This table covers band gaps for 11 crystals of space group P4/mmm. The numbers come from calculations. They were run in VASP with G0W0@HSE06. These calculations used fixed structures. They had been relaxed earlier with r2SCAN. One column is not computed: the mean atomic mass. It is taken from the formula.

\begin{tabular}{lrr}
\hline
crystal & band gap (eV) & mean atomic mass (u) \\
\hline
BaCaTi2O6 & 3.58 & 37 \\
ZrSnPb2O6 & 3.37 & 72 \\
BaCaSn2O6 & 3.62 & 51 \\
LaYIn2O6 & 3.26 & 55 \\
LaAl2BiO6 & 4.55 & 50 \\
BaCaZr2O6 & 5.37 & 46 \\
TaAlPb2O6 & 3.09 & 72 \\
BaCaHf2O6 & 5.91 & 63 \\
LaYSc2O6 & 4.14 & 41 \\
HfSnPb2O6 & 3.52 & 81 \\
Mg4SiGe & 0.50 & 33 \\
\hline
\end{tabular}

BaCaHf2O6 has the largest band gap in the table, at 5.91 eV. Mg4SiGe has the smallest, at 0.50 eV. There is no clear trend between the band gap and the mean atomic mass. High and low values are mixed.

4 of the crystals contain calcium. Their mean band gap is 4.62 eV. For the others it is 3.20 eV. A similar band gap does not mean a similar mean atomic mass. BaCaTi2O6 has 3.58 eV and HfSnPb2O6 has 3.52 eV. Yet their mean atomic mass values are 37 u and 81 u. Consider BaCaTi2O6 3.58 eV, BaCaZr2O6 5.37 eV, BaCaHf2O6 5.91 eV. One element is replaced by the next in its group. The band gap goes up each time.